Results for films with (11-20) faces: ionisation energy and surface energy

Calculations with PBEsol in VASP give the ionisation energy and surface energy of 11 films with (11-20) faces, collected in the table.

```
crystal             crystal structure    film  ionisation energy (eV)  surface energy (J/m²)
ZnGeN2(11-20)                    P3m1   9.5 Å                     5.1                  1.206
GaAgO2(11-20)                    R-3m   9.0 Å                     5.3                  1.030
AlBN2(11-20)                      R3m   5.7 Å                     5.3                  0.968
In2CS(11-20)                     P3m1   3.8 Å                     5.2                  0.696
Ga3AlAs4(11-20)                  P3m1   6.0 Å                     5.4                  0.679
NaLi5P2(11-20)                   P3m1  10.8 Å                     3.5                  0.677
Mg3TeSeS(11-20)                  P3m1  10.6 Å                     5.6                  0.404
Cd2H2BrClO2(11-20)               P3m1   7.4 Å                     7.1                  0.349
MnZnTe2(11-20)                    R3m   8.7 Å                     4.7                  0.344
Be3CdSeS3(11-20)                  R3m   7.2 Å                     5.7                  0.256
CdPbTeS(11-20)                    R3m   4.2 Å                     5.1                  0.191
```

At the extremes of ionisation energy lie Cd2H2BrClO2(11-20), with 7.1 eV, and NaLi5P2(11-20), with 3.5 eV. The data give no clear link between the surface energy and the ionisation energy. For the 3 crystals that contain cadmium, the ionisation energy averages 6.0 eV, compared with 5.0 eV for the rest. The surface energy of Ga3AlAs4(11-20), 0.679 J/m², is close to that of NaLi5P2(11-20), 0.677 J/m². Their ionisation energies, 5.4 eV and 3.5 eV, are not.